# Table of Poisson's ratio and shear modulus for crystals that contain indium

This table holds calculated values, not measured ones: the Poisson's ratio and shear modulus of 7 crystals that contain indium, obtained with PBEsol in the unnamed plane-wave code.

```
crystal             Poisson's ratio  shear modulus (GPa)
In3Ag3Te5Se (Cm)             0.3396                22.47
InCdSbS (R3m)                0.3305                18.07
Al3Ga2InSb6 (P3m1)           0.2756                26.61
Ga3InO6 (Cm)                 0.2176                51.69
AlIn2Sb3 (Imm2)              0.2833                23.34
AlGa3In2As6 (P3m1)           0.2740                33.27
In2Ag2Te3Se (Fmm2)           0.3643                13.95
```

As a tendency, the shear modulus falls as the Poisson's ratio rises in this table. Compare In3Ag3Te5Se with InCdSbS. Although In3Ag3Te5Se has the higher Poisson's ratio, 0.3396 against 0.3305, its shear modulus of 22.47 GPa is higher than that of InCdSbS, 18.07 GPa.